Calculated elastic constant C11, minimum optical phonon frequency and Debye temperature of crystals that contain indium

Calculations with PET-OMAD-S in UPET yield the elastic constant C11, minimum optical phonon frequency and Debye temperature of 11 crystals that contain indium, which the table collects.

```
crystal     structure  C11 (GPa)  min. optical phonon at Γ (cm⁻¹)  elastic Debye temperature (K)
LiIn2Ir       Heusler      129.1                              125                          246.8
Al2Ga3InN6         R3      318.1                              124                          607.8
Al2GaInP4       P-42m      111.4                               68                          393.6
In2CS             R3m      133.9                               66                          288.3
GaInO2           R-3m      236.6                               62                          467.9
Ga2InSbAs2      I-4m2       97.8                               55                          252.2
AlIn2SbAs2      I-4m2       86.5                               41                          231.2
Ga3InSb4          R3m       81.7                               29                          218.5
AlIn4Sb4As        R3m       83.0                               28                          216.7
AlIn4Sb5          R3m       72.7                               27                          205.2
AlIn6Sb7          R3m       74.3                               21                          202.1
```

The highest elastic constant C11 in the table belongs to Al2Ga3InN6, the lowest elastic constant C11 to AlIn4Sb5. The Debye temperature and the elastic constant C11 mostly rise together: crystals with a higher Debye temperature usually show a higher elastic constant C11.

Al2GaInP4 and LiIn2Ir go against this tendency: Al2GaInP4 has the higher Debye temperature of the two (393.6 K against 246.8 K), yet its elastic constant C11, 111.4 GPa, is lower than that of LiIn2Ir, 129.1 GPa. The mean elastic constant C11 is 82.7 GPa for the 6 crystals that contain antimony and 185.8 GPa for the others.